For 9 crystals of three elements, the density and formation energy were computed at the PBEsol level with VASP. The results are collected in the table. No calculation is required for the mean atomic mass, which is determined by the formula.

| crystal | structure | mean atomic mass (u) | density (g/cm³) | formation energy (eV/atom) |
|---|---|---|---|---|
| MnCoPd | I4mm | 73 | 9.75 | 0.10 |
| FeCo4Pd | Cm | 66 | 9.73 | 0.07 |
| LiAgPd2 | Heusler | 82 | 9.28 | -0.17 |
| Zr7VN8 | P-3m1 | 50 | 7.00 | -1.51 |
| AlCuSn | Fmmm | 70 | 6.65 | 0.00 |
| BaTiSe3 | P4mm | 84 | 5.61 | -1.46 |
| AlGeN2 | P6_3/mmc | 32 | 4.80 | -0.30 |
| TaVO5 | I4mm | 45 | 4.36 | -2.45 |
| NaLi7O4 | P-43m | 11 | 2.11 | -1.75 |

The density is mostly higher where the formation energy is higher. This tendency is not followed by AlGeN2 and Zr7VN8. Although AlGeN2 has the higher formation energy (-0.30 eV/atom against -1.51 eV/atom), its density is lower (4.80 g/cm³ against 7.00 g/cm³). Among the crystals listed, MnCoPd has the highest formation energy, at 0.10 eV/atom, and TaVO5 the lowest, at -2.45 eV/atom.